In the following table, 9 crystals of space group P3m1 that contain palladium are compared by their lattice parameter a and density. These values come from calculations with r2SCAN in VASP.

<table>
<tr><th>crystal</th><th>a (Å)</th><th>density (g/cm³)</th></tr>
<tr><td>CoNi2Pd3Si3</td><td>3.803</td><td>7.62</td></tr>
<tr><td>CoPd3Te2Se2</td><td>3.923</td><td>8.59</td></tr>
<tr><td>Ni5Pd3Si2Ge2</td><td>3.935</td><td>8.78</td></tr>
<tr><td>PdPtSbI</td><td>4.106</td><td>9.90</td></tr>
<tr><td>AuPdSn2</td><td>4.180</td><td>10.48</td></tr>
<tr><td>CuPdSnBi</td><td>4.227</td><td>9.95</td></tr>
<tr><td>CuAu3Pd</td><td>4.414</td><td>13.90</td></tr>
<tr><td>InAuPd2Sn</td><td>4.465</td><td>11.01</td></tr>
<tr><td>InAu3Pd</td><td>4.492</td><td>13.64</td></tr>
</table>

When the crystals are compared, those with a larger lattice parameter a usually also show a higher density, though there may be exceptions. CuPdSnBi departs from this tendency: its lattice parameter a is larger than that of AuPdSn2 (4.227 Å against 4.180 Å), yet its density is lower (9.95 g/cm³ against 10.48 g/cm³). InAu3Pd has the largest lattice parameter a in the table (4.492 Å), while the smallest lattice parameter a belongs to CoNi2Pd3Si3 (3.803 Å).